Point defects in crystals that contain tantalum compared by density of states near the Fermi level, change in volume per atom and substitution energy

The table below lists the density of states near the Fermi level, change in volume per atom and substitution energy of 13 point defects in crystals that contain tantalum, as calculated with r2SCAN+D3(BJ) in VASP.

```
crystal     crystal structure                      defect  DOS within 0.4 eV of the Fermi level (states/eV per atom)  change in volume (%)  substitution energy (eV)
ZrHfTa2Te8               P2/m  Nb-doped, cell of 24 atoms                                                       0.43                 -0.05                    -0.359
TaS2                CdI2 type   P-doped, cell of 27 atoms                                                       0.42                 -0.06                     1.432
TaWSe2S2                 P3m1   P-doped, cell of 24 atoms                                                       0.41                  0.17                     1.760
TaNbW2Se8                Pmm2  As-doped, cell of 24 atoms                                                       0.34                 -0.12                     1.776
TaWSeS3                  P3m1  Te-doped, cell of 36 atoms                                                       0.33                  0.95                     0.877
TaWS4                   P-3m1   N-doped, cell of 36 atoms                                                       0.32                 -0.57                     1.339
TaSnSe2S2                  Pm  Cl-doped, cell of 24 atoms                                                       0.29                  0.19                    -1.079
HfTaSnSe6                P3m1  Bi-doped, cell of 36 atoms                                                       0.28                  1.10                     1.188
TaMoSe4                 P-6m2  Bi-doped, cell of 24 atoms                                                       0.27                  0.92                     2.104
TaMoTe2Se2               P3m1   I-doped, cell of 24 atoms                                                       0.24                  0.17                    -0.573
TaMo3Se8                P-6m2  Te-doped, cell of 36 atoms                                                       0.20                  1.03                     0.704
TaSn2SeS5                P3m1   I-doped, cell of 36 atoms                                                       0.19                  3.15                     0.183
TaMo3S8                 P-6m2  As-doped, cell of 36 atoms                                                       0.19                  0.43                     2.526
```

A tendency can be seen for the density of states near the Fermi level to be lower in those crystals whose change in volume per atom is larger. Te-doped TaWSeS3 and I-doped TaMoTe2Se2 illustrate that the relation is not strict: Te-doped TaWSeS3 has the larger change in volume per atom of the two (0.95 % against 0.17 %), yet the higher density of states near the Fermi level (0.33 states/eV per atom against 0.24 states/eV per atom). The largest change in volume per atom in the table belongs to I-doped TaSn2SeS5 (3.15 %), the smallest to N-doped TaWS4 (-0.57 %). The energies listed apply to neutral defects, where atoms are exchanged with the pure elements.